How crystals of space group P-3m1 compare in formation energy and volume per atom

Each of the 11 crystals of space group P-3m1 in this table comes with its formation energy and volume per atom, as calculated with PBEsol in Quantum ESPRESSO.

```
crystal     formation energy (eV/atom)  volume per atom (Å³)
Ca3Tl2Cd                         −0.46                 27.38
SrSi2Sn2                         −0.16                 25.90
TiNbPb2Se6                       −0.61                 23.90
Hf4BS2N                          −1.51                 14.65
TiAl2Ru3                         −0.72                 13.49
ScIn2Cu3O6                       −1.59                 13.19
LiAgSi2B2                         0.15                 13.12
Ga2PN                             0.21                 12.88
HfNb2N3                          −1.46                 10.77
TaNb2CN2                         −1.00                 10.68
Li2SnN2                          −0.38                 10.00
```

Whatever the volume per atom, the formation energy seems to go its own way in this table. Ga2PN has the highest formation energy in the table, at 0.21 eV/atom, and ScIn2Cu3O6 the lowest, at −1.59 eV/atom.